How crystals that contain gold differ in mean nearest-neighbour distance, density and formation energy

None of the values below were measured. The mean nearest-neighbour distance, density and formation energy of these 18 crystals that contain gold were calculated with SevenNet-0 in SevenNet.

| crystal | mean nearest-neighbour distance (Å) | density (g/cm³) | formation energy (eV/atom) |
|---|---|---|---|
| AuIr (CsCl type) | 2.7599 | 19.967 | 0.48 |
| In2Co2NiAu (P3m1) | 2.5996 | 10.996 | 0.09 |
| AuBS2 (P3m1) | 2.0042 | 7.073 | 0.08 |
| Mn2ZnAu (P4/mmm) | 2.7313 | 9.784 | 0.00 |
| Au4PbBi (F-43m) | 3.0292 | 14.979 | -0.04 |
| Ga4NiCu4Au (P4mm) | 2.5564 | 9.279 | -0.06 |
| In5Ag4Au3 (Cm) | 2.8437 | 10.494 | -0.09 |
| Al2Cu2Au3Sn2 (P3m1) | 2.6844 | 9.884 | -0.15 |
| NiAu2Sn3 (R-3c) | 2.7302 | 10.330 | -0.17 |
| CoAu2Pd3Sn2 (Pmm2) | 2.8003 | 12.384 | -0.21 |
| In2Au3Pd3Sn (P3m1) | 2.7483 | 11.735 | -0.23 |
| NiAu2Pd3Sn2 (Pmm2) | 2.7949 | 12.412 | -0.28 |
| Th3Au4 (R-3) | 3.0272 | 14.048 | -0.70 |
| Gd2AuSb4 (P-4m2) | 2.9822 | 8.720 | -0.74 |
| CsLiAu2Cl6 (I-4m2) | 2.6362 | 4.046 | -0.92 |
| K2Au2I3Cl3 (Fmm2) | 2.6430 | 4.296 | -0.93 |
| Li2CuAuO2 (Fmmm) | 1.9402 | 6.765 | -1.12 |
| Y2AgAuO4 (P-6m2) | 2.1268 | 6.644 | -2.28 |

Au4PbBi tops the list for mean nearest-neighbour distance with 3.0292 Å, while Li2CuAuO2 comes last with 1.9402 Å. By and large, the larger the mean nearest-neighbour distance, the higher the density.

The tendency has exceptions, among them Gd2AuSb4 and In2Co2NiAu. Although the mean nearest-neighbour distance of Gd2AuSb4 is larger, at 2.9822 Å against 2.5996 Å, its density is lower: 8.720 g/cm³ against 10.996 g/cm³. With a mean nearest-neighbour distance of 2.5996 Å against 2.6430 Å, In2Co2NiAu and K2Au2I3Cl3 are close in that respect. Their densities are not, at 10.996 g/cm³ and 4.296 g/cm³.